Here we collect the effective hole mass and band gap of 11 crystals of space group Cmmm. The values come from calculations with LDA, run in GPAW 26.7.0. All structures were first relaxed with PBE. The calculations here used those structures.

| crystal | hole mass (mₑ) | band gap (eV) |
|---|---|---|
| GeTeO4 | 0.6 | 0.480 |
| Na6BrCl5 | 1.3 | 4.406 |
| SiGe3O8 | 1.3 | 1.763 |
| SiGeSn2O8 | 1.4 | 1.007 |
| HfGeO4 | 1.7 | 1.318 |
| Hf2SiGeO8 | 1.7 | 1.364 |
| ZrGeO4 | 1.7 | 1.131 |
| Zr2SiGeO8 | 1.8 | 1.101 |
| NbGaO4 | 1.8 | 1.465 |
| YNbO4 | 2.3 | 2.176 |
| HfTeO4 | 2.9 | 1.352 |

The smallest band gap belongs to GeTeO4 (0.480 eV). The largest belongs to Na6BrCl5 (4.406 eV). In this set, the effective hole mass does not follow the band gap in any clear way. Hf2SiGeO8 and HfTeO4 have nearly the same band gap, 1.364 eV and 1.352 eV. Their effective hole mass differs clearly: 1.7 mₑ against 2.9 mₑ. A mean band gap of 1.166 eV holds for the 7 crystals that contain germanium. The other crystals have a mean band gap of 2.350 eV.